## Computed mean nearest-neighbour distance and maximum zone-centre phonon frequency without LO shift for crystals of space group Pm-3m

The following table gives calculated values of mean nearest-neighbour distance and maximum zone-centre phonon frequency without LO shift for 9 crystals of space group Pm-3m. The calculations were carried out in SIESTA at the vdW-DF-C09 level.

| crystal | mean nearest-neighbour distance (Å) | max. phonon at Γ, no LO shift (cm⁻¹) |
|---|---|---|
| SrB6 | 1.899 | 1286 |
| Ti3NbN4 | 2.135 | 593 |
| Sc3CuO | 2.320 | 533 |
| Sc3ZnO | 2.333 | 531 |
| MgSc3O | 2.411 | 427 |
| Ti3NiSi8 | 2.355 | 420 |
| NiRu3Si8 | 2.361 | 367 |
| Ca3SbAs | 2.930 | 319 |
| Sr3SiO | 2.702 | 307 |

Within the table, Ca3SbAs has the largest mean nearest-neighbour distance, at 2.930 Å, while SrB6 has the smallest, at 1.899 Å. Crystals with a higher maximum zone-centre phonon frequency without LO shift tend to have a smaller mean nearest-neighbour distance, although the trend is not strict. Not all crystals follow the trend, as MgSc3O and Ti3NiSi8 show. The maximum zone-centre phonon frequency without LO shift is higher for MgSc3O (427 cm⁻¹ versus 420 cm⁻¹), but the mean nearest-neighbour distance of MgSc3O, 2.411 Å, is larger than that of Ti3NiSi8, 2.355 Å.